Comparing distance to the site's neighbours, density of states near the Fermi level and change in volume per atom in point defects in crystals that contain silicon

The table below collects the distance to the site's neighbours, density of states near the Fermi level and change in volume per atom for 10 point defects in crystals that contain silicon, computed with LDA in the unnamed plane-wave code.

| crystal | crystal structure | defect | mean distance to neighbours (Å) | DOS within 0.4 eV of the Fermi level (states/eV per atom) | change in volume (%) |
|---|---|---|---|---|---|
| Co4NiSi10 | R-3m | 10% Sn | 2.71 | 0.31 | 5.59 |
| CoSi2 | fluorite | Bi-doped, cell of 24 atoms | 2.43 | 0.32 | 4.70 |
| YIr2Si2 | I4/mmm | Sn-doped, cell of 25 atoms | 2.57 | 0.33 | 2.63 |
| TiCoNiSi6 | I4mm | Ag-doped, cell of 36 atoms | 2.48 | 0.30 | 2.11 |
| PdPtSi2 | Pmc2_1 | As-doped, cell of 32 atoms | 2.64 | 0.27 | 0.97 |
| CoNi3Si8 | P4/mmm | Mn-doped, cell of 48 atoms | 2.28 | 0.18 | -0.19 |
| SiGe2Sn | P3m1 | 12.5% As, +2% biaxial strain in the (0001) plane | 2.60 | 0.22 | -0.54 |
| Si4Ge2C | Cm | 25% Ga | 2.39 | 0.12 | -0.67 |
| Si5Sn | P-3m1 | 10% P | 2.32 | 0.16 | -0.95 |
| SiGe2C | R3m | Mn-doped, cell of 28 atoms | 1.89 | 0.18 | -2.97 |

Of all the crystals here, Co4NiSi10 with 10% Sn gives the largest distance to the site's neighbours, 2.71 Å, and Mn-doped SiGe2C the smallest distance to the site's neighbours, 1.89 Å. There's a trend here: go to a larger distance to the site's neighbours and the change in volume per atom tends to be larger too. One exception is As-doped PdPtSi2 against Bi-doped CoSi2: As-doped PdPtSi2 has the larger distance to the site's neighbours (2.64 Å against 2.43 Å), yet its change in volume per atom is smaller, 0.97 % against 4.70 %.